Calculated substitution energy and change in volume per atom for point defects in crystals that contain sulfur

Below are the substitution energy and change in volume per atom of 9 point defects in crystals that contain sulfur. Every value was computed with PET-OMAD-S using UPET 0.3.1.

| crystal | crystal structure | defect | substitution energy (eV) | change in volume (%) |
|---|---|---|---|---|
| MoCS | Cmc2_1 | P-doped, cell of 36 atoms | -0.58 | -0.10 |
| V5S4 | I4/m | P-doped, cell of 27 atoms | 0.47 | 0.20 |
| PdSbS | P2_13 | Pb-doped, cell of 24 atoms | 0.03 | 0.30 |
| ZnCu2GeS4 | I-4 | Ga-doped, cell of 32 atoms | 0.58 | 0.40 |
| NbSF2 | P4/mmm | Sc-doped, cell of 32 atoms | -3.46 | 0.40 |
| Re3MoTe4S4 | R3m | Bi-doped, cell of 24 atoms | 0.67 | 0.83 |
| CdZnS2 | P3m1 | Br-doped, cell of 36 atoms | 0.53 | 1.99 |
| Rh3Sn2S2 | R-3m | Bi-doped, cell of 28 atoms | 1.69 | 2.06 |
| Zn2Cd4Se3S3 | P3m1 | I-doped, cell of 36 atoms | 0.83 | 2.63 |

On the whole, crystals with a higher substitution energy also have a larger change in volume per atom, though the trend is not strict. One exception is P-doped V5S4 against Sc-doped NbSF2: P-doped V5S4 has the higher substitution energy (0.47 eV against -3.46 eV), yet its change in volume per atom is smaller, at 0.20 % compared with 0.40 %. Defect energies here are for neutral defects, with atoms exchanged with the pure elements.